Using VASP, the elastic constant C12 and longitudinal speed of sound of 13 crystals that contain barium were calculated with LDA. The results are set out in the table below.

```
crystal,structure,C12 (GPa),longitudinal speed of sound (km/s)
BaTe,rock salt,9,3.351
BaSe,rock salt,14,3.814
Ba3SnO,Pm-3m,26,3.734
BaAgAs,P6_3/mmc,44,3.913
BaPbO3,cubic perovskite,66,5.143
BaSrZr2O6,Fm-3m,84,7.266
BaZrO3,cubic perovskite,88,7.013
Ba3ZrHf2O9,P4/mmm,89,6.467
BaTiO3,R3m,93,6.168
Ba2ZrSnO6,Fm-3m,96,6.696
BaCaSn2O6,P4/mmm,100,6.734
BaFeO3,cubic perovskite,125,6.879
BaVO3,cubic perovskite,134,7.510
```

Of all the crystals listed, BaVO3 has the highest elastic constant C12 (134 GPa) and BaTe the lowest (9 GPa). As a rule, though not always, the crystals whose elastic constant C12 is higher are also those whose longitudinal speed of sound is higher.

Not every pair fits, however. For Ba2ZrSnO6 and BaSrZr2O6 the elastic constant C12 is 96 GPa and 84 GPa, and the longitudinal speed of sound is 6.696 km/s and 7.266 km/s, so the higher elastic constant C12 here goes with the lower longitudinal speed of sound. If we separate the 10 crystals that contain oxygen from the rest, we find a mean elastic constant C12 of 90 GPa for them and of 22 GPa for the others.